Crystals of space group Pmm2 and their density of states near the Fermi level and net spin moment per atom

This table collects calculated density of states near the Fermi level and net spin moment per atom for 8 crystals of space group Pmm2, obtained with PBEsol as implemented in FLEUR. All calculations use structures relaxed beforehand with PBE. The mean atomic mass is not a result of the calculations but follows directly from the formula.

| crystal | DOS within 0.2 eV of the Fermi level (states/eV per atom) | net moment per atom (μB) | mean atomic mass (u) |
|---|---|---|---|
| Fe2Ni3Pd2Ru | 1.116 | 1.148 | 75 |
| CrNi6Mo | 1.066 | 0.191 | 63 |
| Co2NiRh | 1.036 | 1.211 | 70 |
| Fe3Ni5 | 1.006 | 1.371 | 58 |
| AlCo | 0.797 | 0.403 | 43 |
| RuWCN | 0.726 | 0.074 | 78 |
| CoNiSn2 | 0.599 | 0.100 | 89 |
| CoNiSi2 | 0.410 | 0.065 | 43 |

At 1.371 μB, the net spin moment per atom of Fe3Ni5 is the largest in the table, while CoNiSi2 has the smallest, 0.065 μB. Where the density of states near the Fermi level is higher, the net spin moment per atom is in most cases larger too. This does not hold for Fe2Ni3Pd2Ru and Fe3Ni5. The density of states near the Fermi level of Fe2Ni3Pd2Ru is higher (1.116 states/eV per atom against 1.006 states/eV per atom), while its net spin moment per atom is smaller (1.148 μB against 1.371 μB).